A comparison of density, elastic constant C12 and mean nearest-neighbour distance among crystals that contain nickel

This screening covered 9 crystals that contain nickel. Their density, elastic constant C12 and mean nearest-neighbour distance were computed with SevenNet-0 in SevenNet 0.13.0 and are collected in the table. The mean atomic mass is not a calculated result. It follows directly from the chemical formula.

```
crystal,density (g/cm³),C12 (GPa),mean atomic mass (u),mean nearest-neighbour distance (Å)
NiPt2W (P4/mmm),18.1,205.88,158.2,2.7322
FeNiPt2 (P4/mmm),15.4,167.02,126.2,2.6603
InNiPd (P4/nmm),9.6,139.22,93.3,2.6251
CoNiRu2 (P-6m2),10.6,230.51,79.9,2.5309
Fe8Ni3Cu (P-3m1),8.2,64.49,57.2,2.5158
Al5Ni4Cu (P4/m),5.8,108.55,43.3,2.4963
Al6CoNi2 (P-3m1),4.2,100.76,37.6,2.4215
TiAl2Co2Ni (P-4m2),5.1,78.48,46.4,2.3978
NiCu2PbS4 (I-4),5.4,60.47,65.2,2.2979
```

On the whole, the higher the elastic constant C12, the larger the mean nearest-neighbour distance. The rule does not hold for every pair. Although CoNiRu2 has the higher elastic constant C12 (230.51 GPa, compared with 167.02 GPa for FeNiPt2), its mean nearest-neighbour distance of 2.5309 Å is smaller than the 2.6603 Å of FeNiPt2. If we split the table into crystals that contain copper and those that do not, the 3 in the first group have a mean elastic constant C12 of 77.84 GPa and the rest a mean of 153.65 GPa. NiCu2PbS4 and CoNiRu2 mark the lower and upper limits of the elastic constant C12, with 60.47 GPa and 230.51 GPa respectively.